# Worked example: mean nearest-neighbour distance, lattice parameter b and lattice parameter c of crystals of space group Ccce

A table of 10 crystals of space group Ccce is given below, with the mean nearest-neighbour distance, lattice parameter b and lattice parameter c of each. These quantities were computed with PBEsol, and SIESTA was used for the calculations.

| crystal | mean nearest-neighbour distance (Å) | b (Å) | c (Å) |
|---|---|---|---|
| PtSi4 | 2.4482 | 9.7958 | 5.5736 |
| Mg4Pd | 2.6470 | 11.1732 | 6.2952 |
| PtSn4 | 2.8072 | 11.4709 | 6.4492 |
| PdSn4 | 2.7916 | 11.4998 | 6.4462 |
| AuSn4 | 2.8788 | 11.7643 | 6.4985 |
| In4Au | 2.8534 | 11.8357 | 6.4424 |
| CuSn4 | 2.7667 | 11.8373 | 6.3181 |
| PdSb4 | 2.8228 | 11.9230 | 6.5026 |
| AuSb4 | 2.8557 | 12.5344 | 6.5874 |
| Ag4Au | 2.6978 | 13.0011 | 5.2903 |

When the crystals are compared in pairs, the one with the larger lattice parameter c usually also has the larger mean nearest-neighbour distance. Not all crystals follow the trend, as PtSn4 and In4Au show. The lattice parameter c is larger for PtSn4 (6.4492 Å versus 6.4424 Å), but the mean nearest-neighbour distance of PtSn4, 2.8072 Å, is smaller than that of In4Au, 2.8534 Å.